## Computed volume per atom, maximum zone-centre phonon frequency without LO shift, minimum direct gap and formation energy of crystals that contain oxygen

Below you will find volume per atom, maximum zone-centre phonon frequency without LO shift, minimum direct gap and formation energy of 9 crystals that contain oxygen. The numbers come from PBEsol calculations run in VASP.

```
crystal,volume per atom (Å³),"max. phonon at Γ, no LO shift (cm⁻¹)",minimum direct gap (eV),formation energy (eV/atom)
Sr2NbGaO6 (P4/mmm),12.394,751.9,1.5,-2.7936
Ba3BPO3 (P6_3/mmc),21.613,1185.5,1.7,-2.3397
ZrHfSn2O6 (Fm-3m),13.910,858.0,1.7,-2.4713
Mg2SnO4 (P-3m1),12.025,720.0,2.0,-2.1780
NbAsO4 (P-1),13.344,903.5,2.3,-2.1259
SiGeSn2O8 (C2),15.767,989.9,2.6,-1.8237
BSbO4 (I-4),13.186,912.4,2.9,-1.6933
ScBiO3 (R3c),13.515,649.2,3.1,-2.4618
B2O3 (Cmc2_1),7.512,1245.6,8.7,-2.4913
```

- We could not find any clear link between maximum zone-centre phonon frequency without LO shift and minimum direct gap in these results.
- The highest maximum zone-centre phonon frequency without LO shift in the table belongs to B2O3, at 1245.6 cm⁻¹, and the lowest to ScBiO3, at 649.2 cm⁻¹.
- Crystals that contain boron (3 of them) average 1114.5 cm⁻¹ in maximum zone-centre phonon frequency without LO shift, compared with 812.1 cm⁻¹ for the remainder.